All values in the table below are results of calculations with PET-MAD-S 1.6+D3(BJ) in UPET 0.3.1. They give the layer spacing, mean nearest-neighbour distance and interlayer binding energy of 12 sheets that contain selenium.

```
crystal	form	layer spacing (Å)	mean nearest-neighbour distance (Å)	binding energy of the two layers (J/m²)
ScSbTeSe2	parallel, Te over a deeper Se	9.686	2.806	0.4419
WSe2	parallel, Se over W	6.551	2.529	0.4415
WTeSe	parallel, Te over a hollow	6.862	2.603	0.4214
SbAsTeSe2	turned 180°, Se over As	9.672	2.772	0.3566
HfSeS	parallel, S over S	6.014	2.584	0.3343
Sc2Te2Se	parallel, Te over Te	9.913	2.784	0.3316
ZrSeS	turned 180°, S over S	6.066	2.608	0.3285
GaInSeS	parallel, S over a hollow	8.056	2.494	0.3006
In2SeS	parallel, Se over a hollow	8.244	2.584	0.2961
SnSe2	parallel, Se over Sn	6.237	2.711	0.2930
SnSeS	turned 180°, Se over Sn	6.078	2.628	0.2839
BiSbTeSe2	parallel, Se over Se	10.819	2.891	0.1754
```

With respect to the interlayer binding energy, the extremes are ScSbTeSe2 at 0.4419 J/m² and BiSbTeSe2 at 0.1754 J/m². The interlayer binding energy gives no reliable indication of the mean nearest-neighbour distance in this set.